# Crystals that contain cadmium: density, Debye temperature, bulk modulus and shear modulus

This section treats 7 crystals that contain cadmium. The table gives their density, Debye temperature, bulk modulus and shear modulus, each computed with PET-MAD-S 1.6 in UPET 0.3.1.

\begin{tabular}{lrrrr}
\hline
crystal & density (g/cm³) & elastic Debye temperature (K) & bulk modulus (GPa) & shear modulus (GPa) \\
\hline
HgCdTe2 (Pmn2\_1) & 6.663 & 145 & 38.8 & 13.46 \\
CdTe (P6\_422) & 6.352 & 171 & 43.2 & 16.55 \\
Mg4CdHg5Te10 (C2) & 5.949 & 138 & 37.9 & 10.68 \\
Cd10TeSe8S (Cm) & 5.474 & 181 & 47.4 & 15.07 \\
Mg2ZnCd2HgTe6 (C2) & 5.388 & 170 & 38.7 & 14.59 \\
CaCd (CsCl type) & 4.574 & 229 & 34.9 & 20.08 \\
MgCdGe2P4 (I-4) & 3.771 & 351 & 68.4 & 33.34 \\
\hline
\end{tabular}

Among these crystals, HgCdTe2 has the highest density, 6.663 g/cm³, and MgCdGe2P4 the lowest, 3.771 g/cm³. The table shows a general tendency for the Debye temperature to drop as the density grows. One exception concerns HgCdTe2 and Mg4CdHg5Te10: HgCdTe2 has the higher density, 6.663 g/cm³ compared with 5.949 g/cm³, but its Debye temperature, 145 K, is higher than the 138 K of Mg4CdHg5Te10. The mean density is 6.000 g/cm³ among the 3 crystals that contain mercury and 5.043 g/cm³ among the others.